Calculated here with r2SCAN in VASP: formation energy and volume per atom of 12 crystals of space group Cm that contain sulfur, one row per crystal. Unlike the other columns, the mean atomic mass was not obtained from the calculations. It follows from the formula.

```
crystal       formation energy (eV/atom)  mean atomic mass (u)  volume per atom (Å³)
Pb7Te3Se3S                         -0.58                 150.2                  31.5
Ag2HgSnSe3S                        -0.29                 100.5                  27.2
Sn2Pb4Te4SeS                       -0.45                 140.6                  32.3
Hg2TeS                             -0.17                 140.2                  30.6
Mg4TeSeS2                          -1.42                  46.0                  25.9
Ge7Te3Se3S                         -0.09                  82.9                  25.1
Sn2Pb3Se4S                         -0.56                 120.7                  28.4
MgCd4HgS6                          -0.84                  72.2                  25.1
Mg3CdSe2S2                         -1.36                  50.9                  25.0
Zn6Se5S                            -0.86                  68.3                  22.2
Sn7Te3Se3S                         -0.33                 105.9                  29.8
Zn3Hg5Se4S4                        -0.43                 102.7                  25.2
```

On the whole, mean atomic mass and volume per atom rise together. Where the mean atomic mass is higher, the volume per atom is mostly larger too. Not every pair follows the tendency. The mean atomic mass of Ge7Te3Se3S is higher than that of Mg4TeSeS2 (82.9 u versus 46.0 u), while its volume per atom of 25.1 Å³ is smaller than the 25.9 Å³ of Mg4TeSeS2.

Calculations of this type leave open whether all these crystals can be made, and a number of them exist only on paper.